This table gives calculated values of the mean nearest-neighbour distance and band gap for 8 films with (11-20) faces, obtained with WC in SIESTA.

| crystal | crystal structure | film | mean nearest-neighbour distance (Å) | band gap (eV) |
|---|---|---|---|---|
| Bi(11-20) | R-3m | 9.2 Å | 3.055 | 0.000 |
| Si3C(11-20) | R3m | 8.2 Å | 2.012 | 0.000 |
| Al2NiAg(11-20) | R-3m | 5.6 Å | 2.487 | 0.000 |
| MgZn2N2(11-20) | P-3m1 | 6.6 Å | 1.901 | 0.683 |
| Li2ZnCdP2(11-20) | R3m | 8.4 Å | 2.471 | 1.264 |
| CdZnS2(11-20) | R3m | 6.0 Å | 2.349 | 2.254 |
| LaOF(11-20) | R-3m | 6.0 Å | 2.392 | 3.978 |
| K4NaCl5(11-20) | R-3m | 4.4 Å | 2.865 | 5.199 |

The mean nearest-neighbour distance ranges from 1.901 Å for MgZn2N2(11-20) to 3.055 Å for Bi(11-20). Here the band gap and the mean nearest-neighbour distance do not vary together in any recognizable way.